The densities given here for 7 crystals that contain tellurium are results of PBEsol+SOC calculations run in VASP. The mean atomic mass is not a result of the calculations but follows from the formula.

```
crystal,structure,mean atomic mass (u),density (g/cm³)
MgTe,wurtzite,75.95,3.8
SrTe,rock salt,107.61,4.9
BaTe,rock salt,132.47,5.2
CdTe,zinc blende,120.00,5.8
SnTe,rock salt,123.16,6.6
HgTe,zinc blende,164.09,7.9
HfTeSe,P3m1,128.35,8.0
```

As a tendency, the density increases with the mean atomic mass. BaTe and SnTe are one exception to this tendency: BaTe has the higher mean atomic mass (132.47 u against 123.16 u), yet its density is lower (5.2 g/cm³ against 6.6 g/cm³).

The atoms of BaTe are heavier on average, yet it is the less dense of the two. Its atoms take up more room, with a volume per atom of 42.5 Å³ against 31.1 Å³ for SnTe. Density is mean atomic mass divided by volume per atom. The larger volume therefore accounts for the difference. The density ranges from 3.8 g/cm³ for MgTe to 8.0 g/cm³ for HfTeSe.